# Calculated change in volume per atom, substitution energy and density of states near the Fermi level of cobalt-doped crystals

The table below collects the change in volume per atom, substitution energy and density of states near the Fermi level of 16 cobalt-doped crystals, all of them calculated with PBEsol in VASP 6.6.1.

```
crystal     crystal structure                                                               defect  change in volume (%)  substitution energy (eV)  DOS within 0.4 eV of the Fermi level (states/eV per atom)
NaFeAs                 P4/nmm                                           Co-doped, cell of 24 atoms                 -0.09                    -0.362                                                       0.51
PdIrGe                 P4/nmm                                           Co-doped, cell of 24 atoms                 -1.77                    -0.282                                                       0.76
LaRu4P12                 Im-3                                           Co-doped, cell of 34 atoms                 -1.17                    -0.154                                                       0.17
Ag                        hcp                                           Co-doped, cell of 36 atoms                 -0.97                     1.526                                                       0.39
Ti3Ir                   Pm-3n                                           Co-doped, cell of 32 atoms                 -0.71                     1.802                                                       1.29
Li4NiHg2Sn                R3m                                           Co-doped, cell of 32 atoms                 -0.12                     0.767                                                       0.39
Al3CuPt                  P3m1                                           Co-doped, cell of 30 atoms                 -0.98                    -1.075                                                       0.21
AlIr                CsCl type                                           Co-doped, cell of 32 atoms                 -0.82                     0.548                                                       0.27
Si6Ge5Sn                 P3m1                                           Co-doped, cell of 36 atoms                 -0.97                     1.464                                                       0.17
Cu                        hcp                                           Co-doped, cell of 36 atoms                 -0.23                     0.605                                                       0.37
Ni2Si                    Pnma                                           Co-doped, cell of 24 atoms                 -0.23                     0.079                                                       0.43
AuPt3              Cu3Au type                                           Co-doped, cell of 32 atoms                 -1.07                    -0.234                                                       1.10
LaNiSi                 I4_1md  Co-doped, −1.5% biaxial strain in the (001) plane, cell of 30 atoms                 -0.23                     0.441                                                       0.81
Al3NiPt                  P3m1                                           Co-doped, cell of 30 atoms                 -1.46                     1.282                                                       0.27
In2Ni                  I4/mcm                                           Co-doped, cell of 24 atoms                 -0.11                     0.438                                                       0.52
PdSe2                    Pa-3                                           Co-doped, cell of 24 atoms                 -2.66                    -0.186                                                       0.58
```

A mean density of states near the Fermi level of 0.25 states/eV per atom is found for the 3 crystals that contain aluminium, and of 0.58 states/eV per atom for the rest. The change in volume per atom and the density of states near the Fermi level of these crystals do not appear to be related in any clear way.

All defects are taken to be neutral, with energies given for the exchange of atoms with the pure elements.